Using VASP 6.6.1 with PBE, the density and elastic constant C33 were calculated for 11 crystals of space group P3m1 that contain phosphorus, and the results are collected in the table below. Calculations of this kind say nothing about whether all of these crystals can be made, and a few of them are known only on paper.

```
crystal     density (g/cm³)  C33 (GPa)
K2Pb2SbP                4.9      24.53
Mg2PI                   3.3      89.61
Li3LaBiP                5.2      94.26
Li3LaSbP                4.2     100.46
ScAlP2                  2.4     104.99
AlInSbP                 4.4     111.71
Li3LaAsP                4.0     118.00
AlGaSbP                 4.1     129.22
Ga3In3AsP5              4.5     133.14
TaNbAsP                 9.4     373.17
GaBPN                   4.3     415.94
```

In this table, there is no clear relation between the elastic constant C33 and the density.